Maximum shift of a host atom and defect formation energy of point defects in crystals that contain tantalum

This table gives 8 point defects in crystals that contain tantalum with their maximum shift of a host atom and defect formation energy, calculated in SevenNet with SevenNet-l3i5.

```
crystal    crystal structure                                     defect  max. shift of a host atom (Å)  defect formation energy (eV)
ZrHf2TaO8               Amm2          Ta interstitial, cell of 25 atoms                          0.629                          5.44
YTaO4                   P2/c         Ta-on-Y antisite, cell of 24 atoms                          0.365                          5.40
TaNb3O8                 Cmmm  O vacancy (site 2 of 3), cell of 23 atoms                          0.528                          4.82
TaFeSb          half-Heusler        Sb-on-Fe antisite, cell of 24 atoms                          0.297                          4.24
K3TaNb2O9               P4mm  K vacancy (site 1 of 3), cell of 29 atoms                          0.064                          4.04
TaWMoP3                 P3m1         Ta-on-W antisite, cell of 24 atoms                          0.099                         −1.07
TaNbN                   P31m           O interstitial, cell of 28 atoms                          0.140                         −2.39
Ta3Nb2CN4               P3m1          N-on-C antisite, cell of 40 atoms                          0.040                         −2.45
```

Crystals with a larger maximum shift of a host atom mostly have a higher defect formation energy, with some exceptions. Compare the O interstitial in TaNbN and the K vacancy in K3TaNb2O9. The O interstitial in TaNbN has a larger maximum shift of a host atom (0.140 Å vs 0.064 Å), but its defect formation energy is lower: −2.39 eV vs 4.04 eV. The Ta interstitial in ZrHf2TaO8 has the highest defect formation energy at 5.44 eV. The N-on-C antisite in Ta3Nb2CN4 has the lowest defect formation energy at −2.45 eV. The 4 crystals that contain oxygen have a mean defect formation energy of 4.93 eV, the rest −0.42 eV.